We report the shear modulus and lattice parameter a of 7 crystals of space group Im-3, calculated at the SevenNet-0 level with SevenNet 0.13.0.

<table>
<tr><th>crystal</th><th>shear modulus (GPa)</th><th>a (Å)</th></tr>
<tr><td>PdSb3</td><td>12</td><td>9.53</td></tr>
<tr><td>RhSb3</td><td>21</td><td>9.38</td></tr>
<tr><td>FeSb3</td><td>20</td><td>9.14</td></tr>
<tr><td>TaAl12</td><td>25</td><td>7.60</td></tr>
<tr><td>CoSb3</td><td>20</td><td>9.13</td></tr>
<tr><td>NiSb3</td><td>16</td><td>9.23</td></tr>
<tr><td>TiAl12</td><td>21</td><td>7.58</td></tr>
</table>

In this set, the shear modulus spans 12 GPa (PdSb3) to 25 GPa (TaAl12). The shear modulus and the lattice parameter a broadly move in opposite directions: where the shear modulus is higher, the lattice parameter a is mostly smaller. Compare RhSb3 and FeSb3: the shear modulus is higher for RhSb3 (21 GPa against 20 GPa), while the lattice parameter a of RhSb3 is larger (9.38 Å against 9.14 Å).